The table below lists formation energy and density of states near the Fermi level for 10 crystals of space group P-6m2 that contain chlorine, calculated with PBEsol in VASP. The mean atomic mass column is derived from the formula and was not calculated.

```json
[
  {"crystal": "Cs2ZrPCl", "mean atomic mass (u)": 84.7, "formation energy (eV/atom)": -0.780, "DOS within 0.2 eV of the Fermi level (states/eV per atom)": 1.1},
  {"crystal": "Fe2AsCl", "mean atomic mass (u)": 55.5, "formation energy (eV/atom)": 0.043, "DOS within 0.2 eV of the Fermi level (states/eV per atom)": 1.0},
  {"crystal": "ScNbN2Cl2", "mean atomic mass (u)": 39.5, "formation energy (eV/atom)": -1.065, "DOS within 0.2 eV of the Fermi level (states/eV per atom)": 0.7},
  {"crystal": "ScV2N2Cl", "mean atomic mass (u)": 35.1, "formation energy (eV/atom)": -1.223, "DOS within 0.2 eV of the Fermi level (states/eV per atom)": 0.7},
  {"crystal": "Sr2TlAsCl2", "mean atomic mass (u)": 87.6, "formation energy (eV/atom)": -1.371, "DOS within 0.2 eV of the Fermi level (states/eV per atom)": 0.6},
  {"crystal": "Cs2SnPCl", "mean atomic mass (u)": 90.2, "formation energy (eV/atom)": -0.765, "DOS within 0.2 eV of the Fermi level (states/eV per atom)": 0.5},
  {"crystal": "Co4AsC2Cl", "mean atomic mass (u)": 46.3, "formation energy (eV/atom)": 0.084, "DOS within 0.2 eV of the Fermi level (states/eV per atom)": 0.5},
  {"crystal": "Ba2Hf2P3Cl3", "mean atomic mass (u)": 83.1, "formation energy (eV/atom)": -1.398, "DOS within 0.2 eV of the Fermi level (states/eV per atom)": 0.3},
  {"crystal": "Na2NCl", "mean atomic mass (u)": 23.9, "formation energy (eV/atom)": -0.867, "DOS within 0.2 eV of the Fermi level (states/eV per atom)": 0.3},
  {"crystal": "ZnCdAsCl", "mean atomic mass (u)": 72.0, "formation energy (eV/atom)": -0.227, "DOS within 0.2 eV of the Fermi level (states/eV per atom)": 0.2}
]
```

Knowing density of states near the Fermi level gives no clear indication of mean atomic mass for these crystals.